### Distance to the site's neighbours and change in volume per atom of point defects in crystals that contain germanium from calculation

In a series of CP2K calculations with PBE, the distance to the site's neighbours and change in volume per atom were determined for 17 point defects in crystals that contain germanium, and the table summarizes the outcome.

| crystal | crystal structure | defect | mean distance to neighbours (Å) | change in volume (%) |
|---|---|---|---|---|
| Ge | P6_3/mmc | 25% N, −2% biaxial strain in the (0001) plane | 2.2337 | -15.15 |
| GeSn3Te4 | Cm | 12.5% As, +1.2% biaxial strain in the (10-10) plane | 3.0201 | -2.41 |
| Si5Ge | Cmc2_1 | 16.7% P | 2.3428 | -0.90 |
| SiGe2Sn | P3m1 | 16.7% P | 2.5241 | -0.68 |
| Ti4Co7Ge6 | Im-3m | Fe-doped, cell of 34 atoms | 2.3940 | -0.12 |
| Si2Ge3Sn5 | Cm | 16.7% Al | 2.6011 | 0.04 |
| Ge3Sn | P3m1 | 11.1% Sb | 2.7001 | 0.37 |
| Ge3N4 | P6_3/m | V-doped, cell of 28 atoms | 1.8717 | 0.69 |
| CoGe | P2_13 | 6.25% Cu | 2.6869 | 0.87 |
| Si2GeC | Pmn2_1 | 12.5% B | 2.0135 | 1.04 |
| WSiGe | P4/mmm | 25% Zn | 2.7011 | 1.22 |
| Ge7Pb | P3m1 | In-doped, cell of 32 atoms | 2.6232 | 1.28 |
| Si3Ge4Sn | Pmm2 | 25% As | 2.6065 | 1.52 |
| Si3Ge2 | R-3m | Bi-doped, cell of 30 atoms | 2.7046 | 2.39 |
| MoGe2 | Pnma | 12.5% Sb | 2.9470 | 4.05 |
| SiGe5N8 | Pm | 20% Ce | 2.2495 | 6.88 |
| SiGe | P-6m2 | 25% In | 2.6786 | 7.53 |

In the present set, the change in volume per atom varies without any clear dependence on the distance to the site's neighbours. Ge with 25% N and SiGe5N8 with 20% Ce have nearly the same distance to the site's neighbours, 2.2337 Å and 2.2495 Å, but clearly different values of change in volume per atom, namely -15.15 % and 6.88 %. Of all the crystals listed, GeSn3Te4 with 12.5% As shows the largest distance to the site's neighbours (3.0201 Å) and V-doped Ge3N4 the smallest (1.8717 Å).